Calculations with PBE in CP2K gave the volume per atom and formation energy listed here for 17 crystals of space group Cm. The calculated densities are usually slightly low, since PBE usually gives volumes slightly larger than measured. These results do not establish that every listed crystal can be synthesized. Some are known only from calculations.

```
crystal       volume per atom (Å³)  formation energy (eV/atom)
ScGaO3                        12.2                     -2.6014
LuAlGaInO6                    12.0                     -2.3368
Zn3SnO4                       13.9                     -1.2094
ZnSn5O6                       19.5                     -1.1563
TaNb3AsP3                     16.4                     -0.9243
TaNb2AsP2                     16.5                     -0.8831
YScGa4N6                      13.2                     -0.8478
Zn5Te2Se2S                    25.3                     -0.6199
Al2InAsP2                     23.5                     -0.4771
Ti4Ni2WMoSi8                  14.4                     -0.4207
Ga2In2AsP3                    24.4                     -0.3143
AlGa3Sb3As                    28.7                     -0.2158
GeSnSb4S8                     26.8                     -0.1767
Si5Ge3                        21.6                      0.0268
Si4Ge5Sn2C                    22.2                      0.2162
Ge5Pb3                        30.9                      0.2321
AlB3Bi2As2                    19.7                      0.4569
```

At 30.9 Å³, the volume per atom of Ge5Pb3 is the largest in the table. The smallest is that of LuAlGaInO6, at 12.0 Å³. A higher formation energy is, as a rule, accompanied by a larger volume per atom. AlB3Bi2As2 departs from this pattern relative to Zn5Te2Se2S. Its formation energy is higher, 0.4569 eV/atom against -0.6199 eV/atom, while its volume per atom is smaller, 19.7 Å³ against 25.3 Å³. Splitting the table gives a mean volume per atom of 14.4 Å³ for the 4 crystals that contain oxygen and 21.8 Å³ for all others.